For 18 crystals of space group C2/m that contain oxygen, the densities were calculated with PBE+D3(BJ) in VASP 6.6.1 and are given in the table. The formula alone determines the mean atomic mass given in the table.

| crystal | mean atomic mass (u) | density (g/cm³) |
|---|---|---|
| V2O5 | 26 | 3.7 |
| CaMgH4O4 | 13 | 2.4 |
| SeO3 | 32 | 4.3 |
| Nb2O5 | 38 | 4.5 |
| ZnPbO3 | 64 | 7.6 |
| MgSn2O3 | 52 | 5.0 |
| HgBiO2 | 110 | 9.4 |
| ZrHfO4 | 56 | 6.6 |
| Y4TeSeO4 | 63 | 5.8 |
| Sb4TeSeO4 | 76 | 7.2 |
| MgZnH4O4 | 16 | 3.3 |
| HfTaSi2O8 | 45 | 6.1 |
| HgSiO3 | 55 | 7.1 |
| AgSO3F | 34 | 3.9 |
| HfWSi2O8 | 46 | 6.2 |
| LiPH2O2 | 12 | 1.7 |
| MgHgO10 | 32 | 4.0 |
| SrBi2O4 | 81 | 7.5 |

Density and mean atomic mass tend to rise together in this table. The tendency fails for HfTaSi2O8 and MgSn2O3. Although HfTaSi2O8 has the higher density (6.1 g/cm³ against 5.0 g/cm³), its mean atomic mass is lower (45 u against 52 u). More room per atom (17.3 Å³ for MgSn2O3, 12.3 Å³ for HfTaSi2O8) makes MgSn2O3 the less dense of the two, even though its atoms are heavier. Likewise, HgSiO3 and Y4TeSeO4 do not follow the trend. Of the two, HgSiO3 has the higher density (7.1 g/cm³ against 5.8 g/cm³), while its mean atomic mass, 55 u, is lower than the 63 u of Y4TeSeO4. The volume per atom of Y4TeSeO4 is 18.1 Å³, that of HgSiO3 only 12.9 Å³. This outweighs the heavier atoms of Y4TeSeO4, which is therefore the less dense crystal.